### Defect formation energy, maximum gap near the Fermi level and maximum shift of a host atom for a set of cadmium vacancies in crystals that contain sulfur

Listed below are the defect formation energy, maximum gap near the Fermi level and maximum shift of a host atom of 14 cadmium vacancies in crystals that contain sulfur, as calculated in the unnamed code with PBEsol.

```
crystal      crystal structure                                       defect  defect formation energy (eV)  max. gap near the Fermi level (eV)  max. shift of a host atom (Å)
Cd5TeSe2S2               I-4m2   Cd vacancy (next to 4 S), cell of 29 atoms                          3.72                                0.85                            0.2
Cd4Se3S                     Cm   Cd vacancy (site 1 of 4), cell of 31 atoms                          3.42                                0.77                            0.2
MgCdSeS                   Pmm2                 Cd vacancy, cell of 31 atoms                          3.72                                1.25                            0.9
CdHgS2                     R3m                 Cd vacancy, cell of 27 atoms                          3.63                                0.36                            0.2
MgCd5S6                   P3m1   Cd vacancy (site 5 of 5), cell of 47 atoms                          4.20                                1.29                            0.2
Zn5Cd5Te8S2                 Cm   Cd vacancy (site 4 of 5), cell of 39 atoms                          2.05                                0.32                            0.3
Zn3Cd4SeS6                 R3m   Cd vacancy (site 1 of 4), cell of 41 atoms                          3.70                                0.83                            0.2
Zn2Cd3TeS4               I-4m2   Cd vacancy (next to 4 S), cell of 29 atoms                          3.49                                1.14                            0.2
Zn2Cd5Se6S                 R3m   Cd vacancy (site 5 of 5), cell of 41 atoms                          3.15                                0.45                            0.3
Cd5TeSeS3                  R3m   Cd vacancy (site 4 of 5), cell of 29 atoms                          3.49                                0.60                            0.4
ZnCd3Te2S2                Cmm2   Cd vacancy (site 1 of 2), cell of 31 atoms                          2.33                                0.34                            0.7
Cd3SeS2                     Cm   Cd vacancy (site 5 of 6), cell of 35 atoms                          3.75                                0.96                            0.3
Zn3Cd2Se4S                 R3m  Cd vacancy (next to 4 Se), cell of 29 atoms                          2.85                                0.79                            0.3
Cd5HgS6                   P3m1   Cd vacancy (site 4 of 5), cell of 35 atoms                          3.87                                0.66                            0.2
```

- As a general tendency, rather than a rule, the crystals with a larger maximum gap near the Fermi level are also those with a higher defect formation energy.
- The Cd vacancy in Zn2Cd3TeS4 departs from this tendency: its maximum gap near the Fermi level is larger than that of the Cd vacancy in Cd5HgS6 (1.14 eV against 0.66 eV), yet its defect formation energy is lower (3.49 eV against 3.87 eV).
- Of the crystals in the table, the Cd vacancy in MgCd5S6 has the largest maximum gap near the Fermi level (1.29 eV) and the Cd vacancy in Zn5Cd5Te8S2 the smallest (0.32 eV).